Static permittivity and transverse speed of sound across a set of crystals that contain boron

The table lists the static permittivity and transverse speed of sound of 10 crystals that contain boron, all calculated with PBEsol in the unnamed code.

| crystal | static relative permittivity | transverse speed of sound (km/s) |
|---|---|---|
| BN (wurtzite) | 6.8 | 10.5 |
| B4PN3 (P-43m) | 8.4 | 9.0 |
| Al2GaB5N8 (Pm) | 9.4 | 6.7 |
| B3P2N (Cmc2_1) | 9.4 | 7.9 |
| LiAgB2Se4 (I-4) | 9.6 | 2.3 |
| Cu2B2SeS3 (C2) | 10.1 | 3.7 |
| LiAgB2Te4 (I-4) | 10.7 | 1.9 |
| Ga2BP3 (Cmc2_1) | 12.3 | 4.3 |
| Y2ScBN4 (Cm) | 15.3 | 2.4 |
| Ca2LiMg2B3N6 (Fmmm) | 17.3 | 3.9 |

The transverse speed of sound spans from LiAgB2Te4, at 1.9 km/s, to BN, at 10.5 km/s. A higher transverse speed of sound usually comes with a lower static permittivity here, with some exceptions. The trend fails for Ga2BP3 and LiAgB2Se4. Ga2BP3 leads in transverse speed of sound, 4.3 km/s to 2.3 km/s, and yet its static permittivity of 12.3 is higher than the 9.6 of LiAgB2Se4. A further case that does not fit is Ca2LiMg2B3N6 against LiAgB2Te4. Here Ca2LiMg2B3N6 has the higher transverse speed of sound, 3.9 km/s to 1.9 km/s, but its static permittivity is higher, 17.3 to 10.7.